## Films with (100) faces compared by density of states near the Fermi level and work function

For 12 films with (100) faces we calculated density of states near the Fermi level and work function with PBEsol, using Quantum ESPRESSO, and collected the results in the table.

```
crystal           crystal structure                    film  DOS within 0.2 eV of the Fermi level (states/eV per atom)  work function (eV)
Hf4CuAg(100)                   C2/m                   5.7 Å                                                      2.412                3.94
Ti3Nb(100)                   I4/mmm                   3.9 Å                                                      1.480                4.22
Nb2C(100)                      Pnma                   5.4 Å                                                      0.974                3.48
VMoGe4(100)                  P2_1/m                   6.3 Å                                                      0.936                4.70
HfTiN(100)                   Pmn2_1                   7.8 Å                                                      0.816                3.29
TiVSiGe(100)                      –   7 Å, V at the surface                                                      0.773                4.47
VWMoSi6(100)                   Fmm2                   4.5 Å                                                      0.681                4.54
CoPdGe2(100)                 Pmn2_1                   8.5 Å                                                      0.616                4.58
ScTaB2(100)                  Pmn2_1                   4.7 Å                                                      0.551                3.70
Hf5NbN6(100)                   C2/m                  14.2 Å                                                      0.476                3.70
BaNa2Zn6Sn6(100)                  –  7 Å, Na at the surface                                                      0.417                4.24
Pd4SiGe(100)                   C2/m                  13.2 Å                                                      0.277                4.61
```

Sorting the crystals by work function leaves the densities of states near the Fermi level without a clear trend. VMoGe4(100) tops the table in work function with 4.70 eV, while HfTiN(100) comes last with 3.29 eV.